# Results for crystals of the Cu3Au type: formation energy and lattice parameter a

We calculated the formation energy and lattice parameter a of 14 crystals of the Cu3Au type with PET-OMat-S, using UPET 0.3.1. The results are collected in the table.

```
crystal  formation energy (eV/atom)  a (Å)
HfPd3                         −0.87   4.01
Ag3Rh                          0.21   4.07
TiAg3                          0.21   4.16
Ag3Ir                          0.40   4.06
VZn3                          −0.05   3.83
LiSc3                          0.22   4.54
Zr3Cu                          0.03   4.32
Zr3Al                         −0.30   4.38
CeAl3                         −0.35   4.34
Ti3Cu                          0.00   3.97
CuMo3                          0.19   3.90
PtMo3                         −0.10   3.96
Zn3Al                          0.02   3.95
Li3Fe                          0.39   3.96
```

No clear trend linked the lattice parameter a to the formation energy in this set of crystals. Of the crystals in the table, LiSc3 had the largest lattice parameter a (4.54 Å) and VZn3 the smallest lattice parameter a (3.83 Å).